What follows is a table of minimum direct gap, mean nearest-neighbour distance and density for 19 crystals that contain oxygen, computed with MS2 in GPAW.

| crystal | structure | minimum direct gap (eV) | mean nearest-neighbour distance (Å) | density (g/cm³) |
|---|---|---|---|---|
| LiLuO2 | I4_1/amd | 4.2 | 2.19 | 7.565 |
| HfO2 | fluorite | 4.0 | 2.19 | 10.870 |
| CsClO3 | R3m | 5.8 | 1.86 | 3.567 |
| BaTiO3 | cubic perovskite | 2.3 | 2.17 | 6.050 |
| SiGeO4 | F-43m | 4.5 | 1.63 | 2.376 |
| Y2ScAlO6 | P-6m2 | 3.5 | 2.01 | 4.538 |
| BAsO4 | I-4 | 5.4 | 1.51 | 3.622 |
| BaTiO3 | Amm2 | 2.7 | 2.09 | 5.985 |
| KClO3 | R3m | 5.6 | 1.78 | 2.433 |
| SnSiO4 | Cmmm | 2.7 | 1.84 | 5.879 |
| ZrO2 | P4_2/nmc | 4.6 | 2.08 | 6.125 |
| BaSnO3 | cubic perovskite | 1.7 | 2.24 | 7.151 |
| HfGeO4 | P-4m2 | 1.3 | 1.95 | 8.336 |
| BaZrO3 | cubic perovskite | 3.8 | 2.27 | 6.206 |
| CdSO4 | I-4 | 4.5 | 1.60 | 3.290 |
| RbSrCO3F | P-6m2 | 4.6 | 1.85 | 3.592 |
| GeO2 | P3_121 | 3.7 | 1.77 | 4.266 |
| SrHfO3 | cubic perovskite | 4.3 | 2.23 | 7.462 |
| LuBO3 | R-3c | 5.8 | 1.55 | 6.915 |

The density and the mean nearest-neighbour distance mostly move together in this table, with a higher density usually meaning a larger mean nearest-neighbour distance. The tendency does not hold for LuBO3 and CsClO3. Although LuBO3 has a higher density (6.915 g/cm³ against 3.567 g/cm³), its mean nearest-neighbour distance (1.55 Å) is smaller than that of CsClO3 (1.86 Å). The density is almost identical for BAsO4 and RbSrCO3F, at 3.622 g/cm³ and 3.592 g/cm³. Their mean nearest-neighbour distance is not: 1.51 Å for BAsO4 and 1.85 Å for RbSrCO3F.